### Crystals that contain copper, with calculated density of states near the Fermi level and density

Calculations with r2SCAN in VASP gave the density of states near the Fermi level and density shown here. The table contains 8 crystals that contain copper. Unlike the other columns, the mean atomic mass is fixed by the formula.

| crystal | structure | DOS within 0.2 eV of the Fermi level (states/eV per atom) | mean atomic mass (u) | density (g/cm³) |
|---|---|---|---|---|
| Al3Cu2Ag2 | I4mm | 0.186 | 60.54 | 6.911 |
| Cu2AgGe | Heusler | 0.227 | 76.90 | 8.998 |
| LiCu2 | P6/mmm | 0.281 | 44.68 | 6.014 |
| Al5CuPt2 | Pm | 0.286 | 73.58 | 8.376 |
| Al4CuRh | Cmmm | 0.363 | 45.73 | 4.638 |
| In3Cu | P6_3/mmc | 0.375 | 102.00 | 7.428 |
| AlNiCuIr | Pmmm | 0.425 | 85.36 | 11.479 |
| Cu2PdSn | P-6m2 | 0.437 | 88.06 | 8.709 |

The density ranges from 4.638 g/cm³ for Al4CuRh to 11.479 g/cm³ for AlNiCuIr. The density and the mean atomic mass tend to rise together. Where the density is higher, the mean atomic mass is mostly higher too. Cu2AgGe and In3Cu go against this tendency. Cu2AgGe has the higher density of the two (8.998 g/cm³ against 7.428 g/cm³). Yet its mean atomic mass is lower (76.90 u against 102.00 u). In3Cu is less dense than Cu2AgGe. Its atoms are heavier. Each atom of In3Cu occupies 22.80 Å³, each atom of Cu2AgGe only 14.19 Å³. That difference in volume explains the density fully.